### Computed values of transverse speed of sound, volume per atom and longitudinal speed of sound for crystals of four elements

The following table contains the transverse speed of sound, volume per atom and longitudinal speed of sound of 8 crystals of four elements. All values are calculated, using r2SCAN in the unnamed plane-wave code.

| crystal | structure | transverse speed of sound (km/s) | volume per atom (Å³) | longitudinal speed of sound (km/s) |
|---|---|---|---|---|
| Sc2SiGeO7 | Cm | 4.148 | 11.97 | 8.0 |
| Mg4HfSiO8 | F-43m | 3.935 | 10.47 | 7.3 |
| AlGaAsP | I2_12_12_1 | 3.587 | 21.57 | 6.2 |
| MnAlNiRh | Pmmm | 3.322 | 12.93 | 6.1 |
| LuYTa2O8 | C2 | 3.011 | 12.04 | 5.6 |
| InCuSeS | Pm | 2.186 | 22.83 | 4.4 |
| In2CuAsSe2 | I-4m2 | 2.091 | 25.89 | 4.1 |
| Sn3PbSe3S | P4/mmm | 2.194 | 27.12 | 3.9 |

In most cases, a crystal with a higher longitudinal speed of sound has a smaller volume per atom. AlGaAsP and LuYTa2O8 run against this tendency. AlGaAsP has the higher longitudinal speed of sound of the two (6.2 km/s against 5.6 km/s), yet its volume per atom is larger (21.57 Å³ against 12.04 Å³). The largest volume per atom in the table belongs to Sn3PbSe3S, at 27.12 Å³. The smallest belongs to Mg4HfSiO8, at 10.47 Å³. The mean volume per atom is 25.28 Å³ among the 3 crystals that contain selenium and 13.80 Å³ among those that do not.